## The density of states near the Fermi level and Fermi velocity of crystals of space group P3m1

For 6 crystals of space group P3m1, we calculated the density of states near the Fermi level and Fermi velocity with LDA, using Elk. The results are collected in the table that follows. Before these calculations, each structure was relaxed with another method, PBE. The mean atomic mass was not computed in the calculations but derived from the formula.

\begin{tabular}{lrrr}
\hline
crystal & DOS within 0.2 eV of the Fermi level (states/eV per atom) & mean atomic mass (u) & mean Fermi velocity (×10⁵ m/s) \\
\hline
InAuSb2 & 0.582 & 138.8 & 6.0 \\
ZrTaCN & 0.219 & 74.5 & 5.3 \\
NiRhBiAs & 0.685 & 111.4 & 5.0 \\
CoRhBiAs & 0.721 & 111.4 & 4.4 \\
RuWN2 & 0.603 & 78.2 & 3.5 \\
RuMoN2 & 0.758 & 56.3 & 2.1 \\
\hline
\end{tabular}

As a rule of thumb, the Fermi velocity runs against the density of states near the Fermi level here. A crystal whose density of states near the Fermi level is higher mostly has a Fermi velocity that is lower. The tendency does not hold everywhere. Compared with ZrTaCN, InAuSb2 has a higher density of states near the Fermi level (0.582 states/eV per atom against 0.219 states/eV per atom) but a higher Fermi velocity (6.0 ×10⁵ m/s against 5.3 ×10⁵ m/s). Of all the crystals in the table, InAuSb2 has the highest Fermi velocity, at 6.0 ×10⁵ m/s, and RuMoN2 has the lowest, at 2.1 ×10⁵ m/s.